### Electron affinity and ionisation energy of sheets that contain chlorine

Below are the calculated electron affinity and ionisation energy of 17 sheets that contain chlorine. The calculations used PBE as implemented in VASP.

| crystal | electron affinity (eV) | ionisation energy (eV) |
|---|---|---|
| ScFeCl6 | 6.7 | 7.470 |
| MnCl3 | 5.9 | 6.370 |
| NiCl2 | 5.5 | 6.649 |
| ZnHgCl4 | 5.0 | 7.445 |
| ScTeCl | 4.9 | 6.951 |
| LiScCl4 | 4.8 | 7.878 |
| MnCl2 | 4.6 | 6.369 |
| LiGaCl4 | 4.5 | 7.845 |
| BiCl3 | 4.4 | 7.808 |
| Pb3BrCl5 | 4.2 | 7.270 |
| CdCl2 | 4.2 | 8.041 |
| Ca2ZnCl6 | 3.6 | 7.867 |
| AuCl | 3.3 | 5.709 |
| BTeCl | 3.3 | 5.672 |
| Mg2ZnCl6 | 3.2 | 7.957 |
| Al2NCl | 2.9 | 5.355 |
| H3ClO | 2.1 | 7.972 |

The highest ionisation energy in the table belongs to CdCl2 (8.041 eV), the lowest to Al2NCl (5.355 eV). No clear connection between electron affinity and ionisation energy can be seen among these crystals. The 3 crystals that contain zinc have a mean ionisation energy of 7.756 eV, compared with 6.954 eV for the others.